For 10 point defects in crystals that contain zinc I calculated the change in volume per atom and distance to the site's neighbours with PBEsol, using VASP 6.6.1, and collected the results in the table below.

```
crystal     crystal structure                                               defect  change in volume (%)  mean distance to neighbours (Å)
MgZn4S5                   R3m                                                20% P                 0.583                            2.479
ZnS                  wurtzite                                               25% Sb                 9.267                            2.769
ZnPt3              Cu3Au type                           Pd-doped, cell of 32 atoms                −0.094                            2.736
Ta6ZnNi                  Pm-3                           Mg-doped, cell of 32 atoms                 0.787                            2.890
Mg2ZnCdTe4               P3m1                           In-doped, cell of 32 atoms                 2.289                            2.931
ZnO                  wurtzite                                              12.5% N                −0.289                            1.930
RbZn4As3               P4/mmm                           Te-doped, cell of 32 atoms                 2.849                            2.847
Zn4SeS3                  P3m1                                             16.7% As                 1.412                            2.449
ZnSnP2                  I-42d                           Ni-doped, cell of 32 atoms                −1.522                            2.181
CaZn2P2                  C2/m  8.33% Si, +1.5% biaxial strain in the (11-20) plane                 0.022                            2.433
```

Of all the entries, ZnO with 12.5% N has the smallest distance to the site's neighbours (1.930 Å), while In-doped Mg2ZnCdTe4 has the largest (2.931 Å). Change in volume per atom and distance to the site's neighbours broadly move in the same direction in this set: a larger change in volume per atom tends to come with a larger distance to the site's neighbours. For ZnS with 25% Sb and Mg-doped Ta6ZnNi, the change in volume per atom is 9.267 % and 0.787 %, and the distance to the site's neighbours is 2.769 Å and 2.890 Å. Here the crystal with the larger change in volume per atom has the smaller distance to the site's neighbours, against the tendency.